# Results for change in volume per atom and distance to the site's neighbours of antimony-doped crystals

Calculated values of the change in volume per atom and distance to the site's neighbours are reported here for 9 antimony-doped crystals. All calculations were carried out in UPET at the PET-MAD-S 1.6 level.

| crystal | crystal structure | defect | change in volume (%) | mean distance to neighbours (Å) |
|---|---|---|---|---|
| SiGe2Sn | R3m | Sb-doped, cell of 32 atoms | 2.318 | 2.679 |
| HgTe | zinc blende | Sb-doped, cell of 32 atoms | −0.173 | 2.730 |
| PtBi2 | P31m | Sb-doped, cell of 27 atoms | −0.359 | 2.652 |
| Si5Pb | P3m1 | Sb-doped, cell of 24 atoms | −0.969 | 2.578 |
| AlAs | wurtzite | Sb-doped, cell of 48 atoms | 1.107 | 2.603 |
| AlP | wurtzite | Sb-doped, cell of 36 atoms | 2.076 | 2.563 |
| NiSi2 | fluorite | Sb-doped, cell of 24 atoms | 4.621 | 2.450 |
| C | diamond | Sb-doped, cell of 54 atoms | 5.965 | 1.867 |
| Si3Ge | Cm | Sb-doped, cell of 24 atoms | 2.504 | 2.573 |

The largest change in volume per atom in the table is found for Sb-doped C (5.965 %), the smallest for Sb-doped Si5Pb (−0.969 %). Where the distance to the site's neighbours is larger, the change in volume per atom is mostly smaller. One exception is given by Sb-doped SiGe2Sn, whose distance to the site's neighbours (2.679 Å) is larger than that of Sb-doped Si5Pb (2.578 Å) while its change in volume per atom (2.318 %) is larger than that of Sb-doped Si5Pb (−0.969 %). The distance to the site's neighbours is nearly the same for Sb-doped Si5Pb (2.578 Å) and Sb-doped Si3Ge (2.573 Å), but the change in volume per atom differs clearly: −0.969 % against 2.504 %.